For 11 crystals of space group P2/m that contain silicon, the table gives the lattice parameter b, mean nearest-neighbour distance and lattice parameter c as calculated with PBE in SIESTA. The formula fixes the mean atomic mass, so no calculation enters it.

| crystal | b (Å) | mean nearest-neighbour distance (Å) | c (Å) | mean atomic mass (u) |
|---|---|---|---|---|
| CoPd2RuSi8 | 3.94 | 2.38 | 7.079 | 49.79 |
| CoPtRu2Si8 | 3.87 | 2.38 | 7.116 | 56.74 |
| CoIr2RuSi8 | 3.89 | 2.38 | 7.045 | 64.09 |
| CoPdRu2Si8 | 3.86 | 2.38 | 7.183 | 49.35 |
| CoNi2RuSi8 | 3.85 | 2.35 | 6.790 | 41.84 |
| CoNiRu2Si8 | 3.83 | 2.34 | 7.055 | 45.37 |
| Cd4SiSnO8 | 3.13 | 2.07 | 9.780 | 51.74 |
| Mg4SiSnO8 | 3.01 | 1.98 | 9.339 | 26.57 |
| Zn4SiSnO8 | 3.00 | 1.96 | 9.689 | 38.31 |
| Cu4SiSnO8 | 2.95 | 1.94 | 9.772 | 37.78 |
| ZrSi3O8 | 2.85 | 1.84 | 8.942 | 25.29 |

Cd4SiSnO8 has the largest lattice parameter c in the table, 9.780 Å, and CoNi2RuSi8 has the smallest lattice parameter c, 6.790 Å. Crystals with a larger lattice parameter b mostly have a smaller lattice parameter c.

Compare Cd4SiSnO8 and ZrSi3O8. The lattice parameter b of Cd4SiSnO8 is larger, 3.13 Å against 2.85 Å, but its lattice parameter c is larger: 9.780 Å against 8.942 Å. If we take the 5 crystals that contain oxygen, their lattice parameter c averages 9.504 Å. The rest average 7.045 Å. Going down the group in CoNiRu2Si8 7.055 Å, CoPdRu2Si8 7.183 Å, CoPtRu2Si8 7.116 Å, the lattice parameter c does not change in one direction.